The table lists the lattice parameter b, density and Young's modulus of 12 crystals of space group Pm that contain oxygen, calculated with PBE in the unnamed code.

```json
[
  {"crystal": "RbNaH2O2", "b (Å)": 4.130, "density (g/cm³)": 2.276, "Young's modulus (GPa)": 15},
  {"crystal": "MgZnCd2S3O", "b (Å)": 3.956, "density (g/cm³)": 4.044, "Young's modulus (GPa)": 43},
  {"crystal": "TaNb3O10", "b (Å)": 3.594, "density (g/cm³)": 4.111, "Young's modulus (GPa)": 47},
  {"crystal": "La2YScO6", "b (Å)": 4.040, "density (g/cm³)": 4.993, "Young's modulus (GPa)": 73},
  {"crystal": "CaZn3O4", "b (Å)": 3.410, "density (g/cm³)": 4.604, "Young's modulus (GPa)": 84},
  {"crystal": "La2YAlO6", "b (Å)": 3.865, "density (g/cm³)": 4.711, "Young's modulus (GPa)": 89},
  {"crystal": "LaGd3O6", "b (Å)": 3.781, "density (g/cm³)": 7.815, "Young's modulus (GPa)": 101},
  {"crystal": "LaY3O6", "b (Å)": 3.709, "density (g/cm³)": 5.739, "Young's modulus (GPa)": 103},
  {"crystal": "Be2AlGa3O8", "b (Å)": 3.017, "density (g/cm³)": 3.988, "Young's modulus (GPa)": 143},
  {"crystal": "Be2Al3GaO8", "b (Å)": 2.976, "density (g/cm³)": 3.245, "Young's modulus (GPa)": 163},
  {"crystal": "AlGaIn2O6", "b (Å)": 3.313, "density (g/cm³)": 6.045, "Young's modulus (GPa)": 203},
  {"crystal": "Si2GeSnO8", "b (Å)": 2.887, "density (g/cm³)": 5.453, "Young's modulus (GPa)": 335}
]
```

- The lattice parameter b and the Young's modulus tend to change in opposite directions: crystals with a larger lattice parameter b mostly have a lower Young's modulus.
- One exception is La2YAlO6. Its lattice parameter b is larger than that of TaNb3O10 (3.865 Å against 3.594 Å), but its Young's modulus, 89 GPa, is higher than that of TaNb3O10, 47 GPa.
- The highest Young's modulus in the table is that of Si2GeSnO8, 335 GPa, and the lowest is that of RbNaH2O2, 15 GPa.

With PBE, volumes tend to come out slightly too large, so the calculated densities are slightly too low.